Table of density and mean nearest-neighbour distance for crystals that contain oxygen

Using VASP 6.6.1 and BLYP+U, we obtained the density and mean nearest-neighbour distance of 10 crystals that contain oxygen, listed in the table that follows. The mean atomic mass listed alongside is simply derived from each formula.

```
crystal    structure  mean atomic mass (u)  density (g/cm³)  mean nearest-neighbour distance (Å)
TiAlO3           R3c                  24.6              4.0                                 1.93
Ti2O3           R-3c                  28.7              4.3                                 2.09
Li2TaVO6        P4/m                  34.2              5.1                                 2.01
MoO3       ReO3 type                  36.0              4.2                                 1.93
Li2TaAsO6       P4/m                  36.6              5.6                                 1.99
Li2TaNbO6       P4/m                  38.4              5.3                                 2.09
Li2TaSbO6       P4/m                  41.3              5.8                                 2.08
WO3        ReO3 type                  58.0              6.7                                 1.93
ReO3       ReO3 type                  58.6              6.9                                 1.91
Hf4C3O          Cmmm                  95.7             12.4                                 2.31
```

Hf4C3O has the highest density in the table, at 12.4 g/cm³, and TiAlO3 has the lowest density, at 4.0 g/cm³. The density and the mean atomic mass largely go together in this set: a higher density usually comes with a higher mean atomic mass. The trend does not hold for Ti2O3 and MoO3. Although the density of Ti2O3 is higher (4.3 g/cm³ versus 4.2 g/cm³), its mean atomic mass (28.7 u) is lower than that of MoO3 (36.0 u).